## Calculated density of states near the Fermi level, density and volume per atom of crystals that contain bismuth

Using VASP, I obtained the density of states near the Fermi level, density and volume per atom of 6 crystals that contain bismuth at the PBE+D4 level. These calculated values are listed in the table.

| crystal | structure | DOS within 0.2 eV of the Fermi level (states/eV per atom) | density (g/cm³) | volume per atom (Å³) |
|---|---|---|---|---|
| KLaBi | I4/mmm | 0.64 | 5.3 | 40.45 |
| BiSb | NiAs type | 0.45 | 8.7 | 31.62 |
| BiSe | rock salt | 0.73 | 8.5 | 27.98 |
| BaLaBi | I4/mmm | 1.25 | 6.9 | 39.15 |
| Ba2Bi | I4/mmm | 0.65 | 6.0 | 44.81 |
| BiSb | zinc blende | 0.49 | 6.3 | 43.44 |

Across this set, the density of states near the Fermi level does not follow the volume per atom in any clear way. At 1.25 states/eV per atom, the density of states near the Fermi level of BaLaBi is the highest in the table. The lowest density of states near the Fermi level, 0.45 states/eV per atom, belongs to BiSb (NiAs type).